Calculated minimum direct gap and ionisation energy of films with (100) faces

The table below lists the minimum direct gap and ionisation energy of 20 films with (100) faces, all calculated at the PBE0@PBE level with GPAW 26.7.0. Structural relaxation had been carried out in advance with r2SCAN.

```
crystal         crystal structure             film  minimum direct gap (eV)  ionisation energy (eV)
Ga3As2P(100)                I-4m2            8.0 Å                    2.816                     5.8
Al2GaInN4(100)                I-4            9.0 Å                    2.270                     6.0
SnSiO4(100)               P-42_1m            4.5 Å                    5.298                     9.7
KHF2(100)                  I4/mcm           11.2 Å                    9.761                    10.5
SiGe(100)                    Ama2  7.8 Å, H-capped                    2.424                     5.2
SiO2(100)                  C222_1           13.0 Å                    4.747                     8.6
InHO2(100)                 Pmn2_1           10.0 Å                    4.058                     8.2
Sr2HfSnO6(100)               I4/m            5.7 Å                    5.396                     7.0
PbSbS2Br(100)                C2/m           13.7 Å                    2.386                     6.2
Zn5SeS4(100)                 Imm2            3.8 Å                    4.630                     7.2
Cd2TeSe(100)               Pmn2_1            6.7 Å                    3.135                     6.5
Al2BAsP2(100)                Imm2            9.2 Å                    2.496                     6.3
HfNbNO3(100)                 P2_1            5.0 Å                    4.716                     8.2
K2HBrO(100)                P2_1/m           12.6 Å                    5.670                     6.2
CaSO4(100)                   Cmcm            3.5 Å                    7.610                     8.8
MgSb2O6(100)             P4_2/mnm            9.5 Å                    4.230                     9.9
Ag3PS4(100)                Pmn2_1            7.5 Å                    3.982                     6.9
P3N5(100)                    Imm2            5.2 Å                    4.023                     8.0
InI(100)                     Cmcm            7.1 Å                    3.100                     5.9
Pb2SeS(100)                Pmn2_1            4.3 Å                    3.066                     5.6
```

In most cases, the crystal with the larger minimum direct gap of a given pair is also the one with the higher ionisation energy. Compare K2HBrO(100) with InHO2(100): the minimum direct gap is larger for K2HBrO(100) (5.670 eV, against 4.058 eV), whereas the ionisation energy is lower (6.2 eV, against 8.2 eV). A similar departure is seen for Sr2HfSnO6(100) relative to MgSb2O6(100): with a minimum direct gap of 5.396 eV against 4.230 eV, Sr2HfSnO6(100) has the larger value, and yet its ionisation energy is lower, 7.0 eV compared with 9.9 eV for MgSb2O6(100).